Crystals of space group P6_3mc: lattice parameter a and Poisson's ratio

The table below lists lattice parameter a and Poisson's ratio for 6 crystals of space group P6_3mc. These are calculated values, obtained with PBEsol using SIESTA.

```
crystal   a (Å)  Poisson's ratio
HgCdSe2  4.3669           0.3879
MgHgSe2  4.3345           0.3794
ZnHgSe2  4.1953           0.3622
KSnSb    4.3953           0.2580
KSnAs    4.1404           0.2438
KSnP     4.0014           0.2394
```

On the whole, the Poisson's ratio rises along with the lattice parameter a: where the lattice parameter a is larger, the Poisson's ratio is usually higher too. An example that does not fit is KSnSb against MgHgSe2: 4.3953 Å against 4.3345 Å in lattice parameter a, but 0.2580 against 0.3794 in Poisson's ratio, so the Poisson's ratio of KSnSb is lower. Going down the group in the series KSnP 0.2394, KSnAs 0.2438, KSnSb 0.2580, the Poisson's ratio rises at every step.